### Table of layer spacing, mean nearest-neighbour distance and energy above the bulk for sheets that contain sulfur

The table below covers 11 sheets that contain sulfur. For each one it gives the layer spacing, mean nearest-neighbour distance and energy above the bulk as I computed them with PET-OMat-S+D3(BJ) in UPET.

| crystal | form | layer spacing (Å) | mean nearest-neighbour distance (Å) | energy above the bulk (J/m²) |
|---|---|---|---|---|
| ZnPS3 | 2 layers | 6.44 | 2.1358 | 0.325 |
| Ga6SeS5 | 2 layers | 7.74 | 2.3584 | 0.295 |
| W2MoSeS5 | 2 layers | 6.20 | 2.4170 | 0.534 |
| Bi2S3 | 3 layers | 9.18 | 2.7774 | 0.329 |
| Sb6Te8S | 2 layers | 10.01 | 2.9832 | 0.390 |
| ZrHfS4 | 3 layers | 5.73 | 2.5417 | 0.439 |
| MoSeS | 4 layers | 6.20 | 2.4428 | 0.569 |
| GeS2 | 2 layers | 5.35 | 2.2468 | 0.338 |
| GaIn5Se4S2 | 2 layers | 8.20 | 2.5527 | 0.313 |
| MoTeS | 4 layers | 6.39 | 2.5158 | 0.703 |
| CaBiS2F | 2 layers | 13.75 | 2.5112 | 0.675 |

For these entries the energy above the bulk and the layer spacing look unrelated, at least without a clear trend one way or the other.